Mean nearest-neighbour distance, shear modulus and elastic constant C11 of crystals of space group I-42m

This table holds calculated mean nearest-neighbour distance, shear modulus and elastic constant C11 for 14 crystals of space group I-42m. The method is PET-MAD-S 1.6, the program UPET.

| crystal | mean nearest-neighbour distance (Å) | shear modulus (GPa) | C11 (GPa) |
|---|---|---|---|
| Cu2AgSbS4 | 2.344 | 22.0 | 87.0 |
| Si7Pb | 2.398 | 44.9 | 119.9 |
| TiAg4Se4 | 2.544 | 11.1 | 64.8 |
| Si7Ge | 2.362 | 54.1 | 137.6 |
| KMg2GaS4 | 2.422 | 16.6 | 99.1 |
| Ga4GeSb2Se | 2.512 | 29.5 | 78.0 |
| ZrZnCu2Se4 | 2.443 | 12.9 | 75.7 |
| Si7C | 2.093 | 72.2 | 178.3 |
| LiAlCd2Se4 | 2.484 | 18.2 | 59.1 |
| In4GeSb2Se | 2.690 | 19.0 | 60.3 |
| Ag2HgSnSe4 | 2.604 | 10.2 | 53.5 |
| Cu2ZnSnS4 | 2.322 | 29.0 | 93.6 |
| ScZn2CuS4 | 2.337 | 23.0 | 89.8 |
| Be2GaCuS4 | 2.171 | 47.8 | 129.2 |

As a rule, where the elastic constant C11 is higher, the shear modulus is higher too. Against this tendency, KMg2GaS4 has a higher elastic constant C11 than Ga4GeSb2Se (99.1 GPa against 78.0 GPa) and yet a lower shear modulus (16.6 GPa against 29.5 GPa). At 178.3 GPa, the elastic constant C11 of Si7C is the highest in the table. At 53.5 GPa, that of Ag2HgSnSe4 is the lowest.